### Computed change in volume per atom, density of states near the Fermi level and distance to the site's neighbours of point defects in crystals that contain tin

Listed are 9 point defects in crystals that contain tin with their change in volume per atom, density of states near the Fermi level and distance to the site's neighbours, all calculated with PBEsol as implemented in GPAW.

```
crystal,crystal structure,defect,change in volume (%),DOS within 0.4 eV of the Fermi level (states/eV per atom),mean distance to neighbours (Å)
Ge3Sn,P-4m2,16.7% Al,0.7,0.34,2.510
CdSnAs2,R-3m,"Zn-doped, cell of 28 atoms",-1.2,0.50,2.681
Si3GeSnC3,P3m1,16.7% N,1.0,0.20,2.049
SnGeSiC,P3m1,"11.1% B, −3% biaxial strain in the (0001) plane",0.5,0.10,1.974
Si4Ge3Sn,P3m1,"Sb-doped, cell of 32 atoms",2.0,0.13,2.615
InAu2SnBi2,R3m,12.5% As,-1.8,0.41,2.784
Si5Ge3Sn3C5,Pm,20% B,1.7,0.14,1.917
Si6GeSn2C7,P3m1,4.76% P,2.4,0.14,2.232
Ti2Sn,P6_3/mmc,25% In,0.2,0.94,2.915
```

The density of states near the Fermi level tends to follow the distance to the site's neighbours: a larger distance to the site's neighbours usually comes with a higher density of states near the Fermi level. The tendency does not hold for Sb-doped Si4Ge3Sn and Si3GeSnC3 with 16.7% N. With a larger distance to the site's neighbours (2.615 Å against 2.049 Å), Sb-doped Si4Ge3Sn still has a lower density of states near the Fermi level (0.13 states/eV per atom against 0.20 states/eV per atom).